You'll find 13 crystals of two elements listed below together with their Fermi velocity, volume per atom and maximum zone-centre phonon frequency without LO shift, each calculated with optB88-vdW using SIESTA 5.4.2.

```
crystal   structure  mean Fermi velocity (×10⁵ m/s)  volume per atom (Å³)  max. phonon at Γ, no LO shift (cm⁻¹)
MoN       NiAs type                             6.6                 10.20                                607.62
TaSe2     CdI2 type                             4.6                 22.77                                250.15
AlPt3    Cu3Au type                             3.9                 15.22                                204.79
NbSi2        I4/mmm                             6.6                 15.20                                314.30
VMo       CsCl type                             6.7                 14.52                                285.71
GaCo      CsCl type                             2.6                 12.09                                193.82
AlPt      CsCl type                            10.4                 15.06                                199.83
MoB            Cmcm                             5.7                 10.51                                657.86
SnPb          I-4m2                            11.5                 31.62                                 95.37
TiPd           Pmma                             2.9                 15.62                                243.66
ZnSn          I-4m2                            11.6                 23.43                                147.67
LaCu2        P6/mmm                             5.4                 20.77                                191.26
TaB2         P6/mmm                             8.6                  9.30                                795.99
```

Comparing volume per atom with Fermi velocity across these crystals, I find no recognisable pattern. The Fermi velocity is highest for ZnSn, at 11.6 ×10⁵ m/s, and lowest for GaCo, at 2.6 ×10⁵ m/s.